For 8 films that contain oxygen I give here the surface energy and ionisation energy. The values come from my own calculations with r2SCAN, run in the unnamed code.

\begin{tabular}{lrrrr}
\hline
crystal & crystal structure & film & surface energy (J/m²) & ionisation energy (eV) \\
\hline
BaSrCa2Sb2O(100) & I4mm & 4.8 Å & 0.74 & 2.43 \\
GaCuO2(11-20) & R-3m & 5.9 Å & 1.12 & 4.82 \\
MgZnO2(010) & Pmc2\_1 & 16.8 Å & 1.43 & 5.17 \\
AuO(001) & C2/c & 5.1 Å & 1.14 & 6.32 \\
In2O3(11-20) & R-3c & 8.3 Å & 1.50 & 6.82 \\
TeO2(100) & P2\_12\_12\_1 & 10.7 Å & 0.61 & 6.90 \\
NbGaO4(010) & Cmmm & 13.4 Å & 0.38 & 7.51 \\
Sc2O3(0001) & R-3c & 7.2 Å & 1.38 & 8.72 \\
\hline
\end{tabular}

The highest ionisation energy in the table belongs to Sc2O3(0001) (8.72 eV), the lowest to BaSrCa2Sb2O(100) (2.43 eV). I find no clear connection between ionisation energy and surface energy among these crystals. A near match in ionisation energy (6.82 eV for In2O3(11-20), 6.90 eV for TeO2(100)) does not bring a match in surface energy, which is 1.50 J/m² and 0.61 J/m² respectively.